Calculations with PBEsol, run in Quantum ESPRESSO, supplied the substitution energy and maximum gap near the Fermi level of the 7 aluminium-doped crystals collected in the table below.

\begin{tabular}{lrrrr}
\hline
crystal & crystal structure & defect & substitution energy (eV) & max. gap near the Fermi level (eV) \\
\hline
CsCdF3 & cubic perovskite & Al-doped, cell of 35 atoms & -3.387 & 3.2 \\
HfZn2SnO6 & R3 & Al-doped, cell of 40 atoms & -2.031 & 2.4 \\
ZnGeO3 & R3c & Al-doped, cell of 40 atoms & -2.579 & 1.5 \\
Zn2GaCuS4 & I-42m & Al-doped, cell of 32 atoms & -0.889 & 1.4 \\
Mg2Zn3O5 & R3m & Al-doped, cell of 30 atoms & -2.552 & 1.2 \\
Zn3CdSeS3 & P3m1 & Al-doped, +3\% biaxial strain in the (0001) plane, cell of 32 atoms & 0.559 & 1.2 \\
Si9Ge7 & Pm & Al-doped, cell of 32 atoms & 0.645 & 0.2 \\
\hline
\end{tabular}

The highest substitution energy in the table belongs to Al-doped Si9Ge7, at 0.645 eV, while Al-doped CsCdF3 sits at the other end with −3.387 eV. There is a general trend linking the two properties. Crystals whose maximum gap near the Fermi level is larger mostly have a substitution energy that is lower. The trend does not always hold. Al-doped Zn2GaCuS4 has a larger maximum gap near the Fermi level than Al-doped Mg2Zn3O5 (1.4 eV against 1.2 eV), yet its substitution energy is higher: −0.889 eV compared with −2.552 eV. Averaged over the 3 crystals that contain oxygen, the substitution energy comes to −2.387 eV. The remaining crystals average −0.768 eV. Here the defects carry no charge, and their energies are calculated for exchange of atoms with the pure elements.